Crystals that contain silver: volume per atom and density

This table gives volume per atom and density for 11 crystals that contain silver. Calculations done in VASP at the PBEsol level. Not computed: mean atomic mass. It is fixed by the formula.

| crystal | structure | volume per atom (Å³) | mean atomic mass (u) | density (g/cm³) |
|---|---|---|---|---|
| AlAgTe2 | I-42d | 29.90 | 97.51 | 5.4 |
| CuAgHgSiSe4 | I-4 | 23.57 | 89.50 | 6.3 |
| Ba2LuAg3O6 | P4/mmm | 16.52 | 72.44 | 7.3 |
| ZnAgN | half-Heusler | 13.10 | 62.42 | 7.9 |
| Zn2AgSn | F-43m | 18.36 | 89.33 | 8.1 |
| TiCo2Ag | P4/mmm | 12.63 | 68.40 | 9.0 |
| CuAgSn | P3m1 | 17.76 | 96.71 | 9.0 |
| In4Ni3Ag | P4/mmm | 15.99 | 92.90 | 9.7 |
| Co3Cu2AgSn2 | Pmm2 | 13.73 | 81.15 | 9.8 |
| NiAgRu6 | P-6m2 | 13.36 | 96.62 | 12.0 |
| AgAu2Sn | Amm2 | 18.39 | 155.13 | 14.0 |

Where the volume per atom is larger, the mean atomic mass is mostly higher as well. Compare CuAgHgSiSe4 and CuAgSn. CuAgHgSiSe4 has the larger volume per atom, 23.57 Å³ against 17.76 Å³. But its mean atomic mass is lower, 89.50 u against 96.71 u. Zn2AgSn and AgAu2Sn have nearly the same volume per atom (18.36 Å³ and 18.39 Å³). Their mean atomic masses differ clearly: 89.33 u and 155.13 u.

The calculations say nothing about whether each crystal can be made. Some of them exist only on paper.